We calculated the surface energy and mean nearest-neighbour distance of 11 films that contain copper with PET-MAD-S 1.6, using UPET 0.3.1. The values are collected below.

| crystal | crystal structure | film | surface energy (J/m²) | mean nearest-neighbour distance (Å) |
|---|---|---|---|---|
| TiCu(11-20) | WC type | 8.1 Å | 1.692 | 2.4890 |
| Hf4CuAg(100) | C2/m | 11.3 Å | 2.734 | 2.8167 |
| ZnCu2(001) | Cmcm | 3.7 Å | 1.573 | 2.4907 |
| LiCu3(100) | I4/mmm | 7.3 Å | 1.351 | 2.4595 |
| CuAg2Sn(010) | P2_1/m | 6.8 Å | 0.822 | 2.7207 |
| Cu2GeSe3(010) | Cc | 5.9 Å | 0.368 | 2.3561 |
| ScCu2IN2(11-20) | P-6m2 | 8.1 Å | 0.557 | 2.0987 |
| Cu2Rh(001) | I4/mmm | 16.4 Å | 1.825 | 2.5381 |
| Al4CuPt(11-20) | R-3m | 8.2 Å | 1.447 | 2.4585 |
| ZnAl4Cu(100) | I422 | 9.3 Å | 1.189 | 2.4893 |
| CuSe(110) | zinc blende | 3.8 Å | 0.458 | 2.2743 |

The surface energy and the mean nearest-neighbour distance tend to rise together: where the surface energy is higher, the mean nearest-neighbour distance is usually larger. Compare TiCu(11-20) and CuAg2Sn(010): the surface energy of TiCu(11-20) is higher (1.692 J/m² against 0.822 J/m²), while its mean nearest-neighbour distance of 2.4890 Å is smaller than the 2.7207 Å of CuAg2Sn(010). Of all entries, Hf4CuAg(100) reaches the highest surface energy with 2.734 J/m², while Cu2GeSe3(010) stays at 0.368 J/m², the lowest value listed.